Fermi velocities of crystals that contain antimony

We calculate the Fermi velocities of 14 crystals that contain antimony with SCAN, running VASP 6.6.1, and collect the results in this table. The crystal structures come from an earlier relaxation with PBE. Unlike the other columns, the mean atomic mass follows from the formula rather than from the calculations.

```
crystal  structure  mean atomic mass (u)  mean Fermi velocity (×10⁵ m/s)
InSb         I-4m2                118.29                            12.5
InNi2Sb       Immm                 88.49                             4.8
BaSb2         C2/m                126.95                             6.5
B2SbN          R3m                 39.35                             4.3
TiCdSb2       P3m1                100.95                             2.2
InSb          Immm                118.29                            12.2
InSb     NiAs type                118.29                             8.9
GaSbN2       P-4m2                 54.87                             4.1
TaCdSb2       P3m1                134.22                             1.7
ZnSiSb2        R3m                 84.25                             4.6
Hg2SbBr       P3m1                150.71                             6.7
NbCdSb2       P3m1                112.21                             2.5
Al2SbAs      P-4m2                 62.66                             9.7
InBSbAs       Pmm2                 80.58                             6.6
```

The Fermi velocity varies without any clear dependence on the mean atomic mass.